### Computed density and maximum atomic spin moment of crystals that contain barium

Here we list density and maximum atomic spin moment for 7 crystals that contain barium. The calculations used PBE and were run in GPAW 26.7.0.

```
crystal,structure,density (g/cm³),max. spin moment of an atom (μB)
Ba3CaMn4O12,P-3m1,5.59,2.68
BaCaMn2O6,Fm-3m,5.46,2.65
Ba2NiMoO6,Fm-3m,6.52,1.61
BaSrRu2O6,Imm2,6.76,1.34
BaRuO3,cubic perovskite,7.19,1.30
Ba2VMoO6,P4/mmm,6.59,1.10
Ba2CuS3,P-6,3.39,0.33
```

In this table, the density says little about the maximum atomic spin moment. Among these crystals, the density of BaRuO3 is highest, at 7.19 g/cm³. The density of Ba2CuS3 is lowest, at 3.39 g/cm³.

Some of these crystals exist only on paper. The calculations do not show which ones can be made.